Calculated values of maximum shift of a host atom, outward shift of the neighbours and defect formation energy: point defects in crystals that contain silicon

For each of the 6 point defects in crystals that contain silicon below, the maximum shift of a host atom, outward shift of the neighbours and defect formation energy were calculated with PET-MAD-S 1.6, using UPET 0.3.1.

| crystal | crystal structure | defect | max. shift of a host atom (Å) | mean outward shift of neighbours (Å) | defect formation energy (eV) |
|---|---|---|---|---|---|
| Ti3NbSi4 | Pmmm | Nb vacancy, cell of 31 atoms | 0.2 | −0.107 | 1.450 |
| Sc4Ir7Si6 | Im-3m | Si vacancy, cell of 33 atoms | 0.2 | 0.035 | 3.150 |
| Si5C | Imm2 | C vacancy, cell of 29 atoms | 0.4 | −0.100 | 2.405 |
| Si2GeC | Pmn2_1 | Ge-on-C antisite, cell of 32 atoms | 0.3 | 0.319 | 0.462 |
| SiSn | P3m1 | Si-on-Sn antisite (next to 4 Sn), cell of 24 atoms | 0.2 | −0.157 | 0.358 |
| Si5Ge2C3 | P3m1 | C vacancy (site 2 of 3), cell of 29 atoms | 1.4 | −0.260 | −0.778 |

- The largest outward shift of the neighbours here belongs to the Ge-on-C antisite in Si2GeC (0.319 Å), and the smallest to the C vacancy in Si5Ge2C3 (−0.260 Å).
- As a rule, though not always, a larger outward shift of the neighbours comes with a higher defect formation energy.
- Compare the Ge-on-C antisite in Si2GeC and the C vacancy in Si5C: the outward shift of the neighbours is larger for the Ge-on-C antisite in Si2GeC (0.319 Å as opposed to −0.100 Å), yet the defect formation energy of the Ge-on-C antisite in Si2GeC is lower, at 0.462 eV against 2.405 eV.

Defect energies are given for neutral defects, with atoms exchanged with the pure elements.